Maximum atomic spin moment and gap between filled and empty levels of point defects in crystals that contain zinc

PBE calculations in CP2K 2026.2 supplied the maximum atomic spin moment and gap between filled and empty levels of the 8 point defects in crystals that contain zinc in the following table. The structures used here come from an earlier relaxation carried out with r2SCAN.

| crystal | crystal structure | defect | max. spin moment of an atom (μB) | gap between filled and empty levels (eV) |
|---|---|---|---|---|
| ZnCr2O4 | I4_1/amd | O interstitial, cell of 29 atoms | 2.97 | 1.441 |
| Mg6ZnO7 | C2/m | Sb-doped, cell of 42 atoms | 0.51 | 0.217 |
| Mg2ZnO3 | P-3m1 | 4.17% N | 0.69 | 0.117 |
| Zn2Ni3O8 | P6_3mc | Ni-on-Zn antisite (6-fold site), cell of 26 atoms | 1.21 | 0.058 |
| Sr2ZnMoO6 | I4/m | Sr vacancy, cell of 29 atoms | 0.00 | 0.000 |
| Zn3TeSeS | P3m1 | Zn vacancy (next to 1 S and 3 Se), cell of 35 atoms | 0.00 | 0.000 |
| InGaZnO4 | R3m | Hg-doped, cell of 28 atoms | 0.26 | 0.000 |
| ZnF2 | P4_2/mnm | Zn vacancy, cell of 23 atoms | 0.00 | 0.000 |

On the whole, the maximum atomic spin moment is larger where the gap between filled and empty levels is larger. Sb-doped Mg6ZnO7 and the Ni-on-Zn antisite in Zn2Ni3O8 do not fit the pattern. With 0.217 eV, Sb-doped Mg6ZnO7 has a larger gap between filled and empty levels than the Ni-on-Zn antisite in Zn2Ni3O8 with 0.058 eV, yet the maximum atomic spin moment of Sb-doped Mg6ZnO7 (0.51 μB) is smaller than that of the Ni-on-Zn antisite in Zn2Ni3O8 (1.21 μB).